### The density, formation energy and mean nearest-neighbour distance of crystals that contain selenium

In this example, UPET 0.3.1 and PET-OMat-S were used to calculate the density, formation energy and mean nearest-neighbour distance for 13 crystals that contain selenium, and the results are collected in the table below. Only the mean atomic mass is not calculated here. It is simply derived from the formula of each crystal.

```
crystal        structure  density (g/cm³)  formation energy (eV/atom)  mean atomic mass (u)  mean nearest-neighbour distance (Å)
SrAlGaSe4         P4/nbm            4.272                     -1.1578                  71.5                                2.550
K6ZnSe4           P6_3mc            2.785                     -1.0871                  56.0                                2.973
Li2AlGaTe2Se2         P1            4.013                     -0.8321                  65.5                                2.532
Mg3Cd4HgSe4S4       P3m1            4.495                     -0.8237                  73.0                                2.541
Zn4Be2Se3S3           Cm            4.293                     -0.7864                  51.1                                2.265
Sc2Ge2Te3Se2          Cm            5.226                     -0.7825                  86.2                                2.743
MgCd2Se2S          P-3m1            5.566                     -0.7273                  73.2                                2.769
Zn4CdSe3S2         I-4m2            4.807                     -0.7143                  67.5                                2.444
ZnPbTeSe            P3m1            5.701                     -0.4214                 119.8                                2.679
Ni3Se2               R32            7.300                     -0.2545                  66.8                                2.375
Ge6SnSe7          I4/mmm            5.442                     -0.2303                  79.1                                2.667
Ge6TeSe5            C2/m            5.486                     -0.1840                  79.9                                2.712
BeCdTeSe             R3m            6.329                     -0.1621                  82.0                                2.682
```

Next, compare formation energy and density. In this table, a higher formation energy usually goes along with a higher density. Looking closely, Ge6SnSe7 and MgCd2Se2S do not fit the pattern. The formation energy is -0.2303 eV/atom for Ge6SnSe7 and -0.7273 eV/atom for MgCd2Se2S, while the density is 5.442 g/cm³ for Ge6SnSe7 and 5.566 g/cm³ for MgCd2Se2S, so the density of Ge6SnSe7 is lower. The 3 crystals that contain germanium have a mean formation energy of -0.3989 eV/atom. For the others, the mean is -0.6967 eV/atom. A quick scan shows that the formation energy ranges from -1.1578 eV/atom for SrAlGaSe4 up to -0.1621 eV/atom for BeCdTeSe.